Using VASP with r2SCAN, we calculated the density, minimum optical phonon frequency and basal-plane lattice thermal conductivity at 300 K of 8 crystals of space group I-42d. The results are tabulated here.

| crystal | density (g/cm³) | min. optical phonon at Γ (cm⁻¹) | basal-plane lattice thermal conductivity at 300 K (W/(m K)) |
|---|---|---|---|
| MgHgTe2 | 5.76 | 26 | 1.05 |
| AgBO2 | 6.76 | 108 | 8.50 |
| Mg2SeS | 2.73 | 97 | 14.48 |
| GaAlAs2 | 4.49 | 90 | 39.76 |
| Al2CO | 3.05 | 281 | 40.05 |
| GaAlP2 | 3.23 | 119 | 44.86 |
| Be2SeS | 3.39 | 166 | 54.48 |
| GaAlN2 | 4.75 | 218 | 95.72 |

Where the minimum optical phonon frequency is higher, the basal-plane lattice thermal conductivity at 300 K is usually higher too. Compared with GaAlAs2, AgBO2 has a higher minimum optical phonon frequency (108 cm⁻¹ versus 90 cm⁻¹) and yet a lower basal-plane lattice thermal conductivity at 300 K (8.50 W/(m K) versus 39.76 W/(m K)). Down the group in the series GaAlN2 218 cm⁻¹, GaAlP2 119 cm⁻¹, GaAlAs2 90 cm⁻¹, minimum optical phonon frequency falls at each step.